# Calculated effective electron mass, lattice parameter c and mean nearest-neighbour distance of crystals of space group Aem2

The table lists the effective electron mass, lattice parameter c and mean nearest-neighbour distance of 15 crystals of space group Aem2. All values were calculated with r2SCAN in VASP 6.6.1.

```
crystal       electron mass (mₑ)  c (Å)  mean nearest-neighbour distance (Å)
LaLuMgO4                    1.24  11.91                               2.0749
LaYMgO4                     1.15  12.02                               2.0949
LaMgScO4                    1.13  11.79                               2.0227
LaMgAlO4                    0.48  12.66                               1.9003
Mg2AlAgS4                   0.26  11.33                               2.3303
ZnBeGeSnP4                  0.25  10.90                               2.2980
ZnIn2S4                     0.22  11.18                               2.3988
Ga2HgS4                     0.21  10.56                               2.3033
ZnCu2GeS4                   0.18  10.52                               2.2648
Al2Ga2SbAs2P                0.16  11.46                               2.4476
CdCu2GeS4                   0.13  10.86                               2.2968
MgZnCdHgTe4                 0.10  12.82                               2.7195
ZnCd2HgSe2S2                0.10  11.84                               2.4878
Cu2HgSiTe4                  0.06  12.16                               2.5950
MgIn2SnAs4                  0.04  12.16                               2.6109
```

In most cases, where the mean nearest-neighbour distance is larger, the effective electron mass is smaller. The trend fails for Mg2AlAgS4 against ZnCu2GeS4. Mean nearest-neighbour distance: 2.3303 Å and 2.2648 Å. Effective electron mass: 0.26 mₑ and 0.18 mₑ. The effective electron mass of Mg2AlAgS4 is larger despite the larger mean nearest-neighbour distance. ZnIn2S4 and CdCu2GeS4 are another exception. ZnIn2S4 has the larger mean nearest-neighbour distance, 2.3988 Å against 2.2968 Å. Yet its effective electron mass is larger, 0.22 mₑ against 0.13 mₑ. The effective electron mass is largest for LaLuMgO4 and smallest for MgIn2SnAs4. The two values are 1.24 mₑ and 0.04 mₑ. Split the table by whether the crystals contain lanthanum. The 4 that do have a mean effective electron mass of 1.00 mₑ. The others have 0.16 mₑ.